### Nitrogen interstitials: density of states near the Fermi level and maximum shift of a host atom

For 18 nitrogen interstitials, the density of states near the Fermi level and maximum shift of a host atom were computed at the PBE level in Quantum ESPRESSO and are listed here.

\begin{tabular}{lrrrr}
\hline
crystal & crystal structure & defect & DOS within 0.4 eV of the Fermi level (states/eV per atom) & max. shift of a host atom (Å) \\
\hline
NbV2N3 & P-6m2 & N interstitial, cell of 25 atoms & 0.31 & 0.631 \\
HfN & rock salt & N interstitial, cell of 33 atoms & 0.29 & 0.331 \\
AlRu & CsCl type & N interstitial, cell of 33 atoms & 0.67 & 0.338 \\
Ti2N & P4\_2/mnm & N interstitial, cell of 25 atoms & 0.48 & 0.073 \\
TiRu & CsCl type & N interstitial, cell of 33 atoms & 0.34 & 0.377 \\
Fe3Pd & Cu3Au type & N interstitial, cell of 33 atoms & 1.03 & 0.086 \\
PtTe & R-3m & N interstitial, cell of 29 atoms & 0.47 & 0.233 \\
TiAl4Cu & I-4m2 & N interstitial, cell of 25 atoms & 0.46 & 0.254 \\
Ta5Si3 & P6\_3/mcm & N interstitial, cell of 33 atoms & 0.48 & 0.072 \\
HfTiN & Cmmm & N interstitial, cell of 25 atoms & 0.46 & 0.120 \\
NbSi2 & P6\_222 & N interstitial, cell of 28 atoms & 0.30 & 0.330 \\
Ti2AlCu & Pmmm & N interstitial, cell of 33 atoms & 0.91 & 0.102 \\
Ni & R-3m & N interstitial, +1.6\% biaxial strain in the (111) plane, cell of 28 atoms & 1.52 & 0.072 \\
Zn2Pt & antifluorite & N interstitial, cell of 25 atoms & 0.30 & 1.087 \\
TaN & WC type & N interstitial, cell of 37 atoms & 0.11 & 0.634 \\
NbN & WC type & N interstitial, cell of 37 atoms & 0.16 & 0.628 \\
In2Ag & I4/mcm & N interstitial, cell of 25 atoms & 0.40 & 0.300 \\
TiAl & WC type & N interstitial, cell of 37 atoms & 0.99 & 0.070 \\
\hline
\end{tabular}

The N interstitial in Ni came out with the highest density of states near the Fermi level, 1.52 states/eV per atom, while the N interstitial in TaN had the lowest density of states near the Fermi level, 0.11 states/eV per atom. As a tendency, a higher density of states near the Fermi level went with a smaller maximum shift of a host atom in this table. Comparing the N interstitial in AlRu with the N interstitial in HfTiN gave an exception. The N interstitial in AlRu had a higher density of states near the Fermi level, 0.67 states/eV per atom against 0.46 states/eV per atom, and still a maximum shift of a host atom that was larger, 0.338 Å against 0.120 Å. The mean density of states near the Fermi level was 0.30 states/eV per atom among the 6 crystals that contain nitrogen and 0.66 states/eV per atom among the rest.